Calculated elastic constant C12, maximum atomic spin moment and Debye temperature of crystals of space group P-31m

Below are calculated values of the elastic constant C12, maximum atomic spin moment and Debye temperature for 6 crystals of space group P-31m. The method is r2SCAN, and the program is the unnamed code.

| crystal | C12 (GPa) | max. spin moment of an atom (μB) | elastic Debye temperature (K) |
|---|---|---|---|
| Mn2FeP6C6 | 60 | 2.141 | 430.27 |
| Ni2Rh7 | 165 | 0.934 | 474.77 |
| Mn2FeC6N6 | 45 | 4.399 | 481.57 |
| Co7Ni2 | 156 | 2.010 | 494.87 |
| Mn2ZnO6 | 130 | 2.354 | 538.50 |
| Mn2N | 135 | 2.512 | 639.58 |

Crystals with a higher elastic constant C12 mostly have a smaller maximum atomic spin moment. There are exceptions. Compare Mn2N with Mn2FeP6C6. The elastic constant C12 is higher for Mn2N (135 GPa) than for Mn2FeP6C6 (60 GPa). Still, the maximum atomic spin moment of Mn2N is larger, at 2.512 μB against 2.141 μB. The elastic constant C12 ranges from 45 GPa for Mn2FeC6N6 to 165 GPa for Ni2Rh7.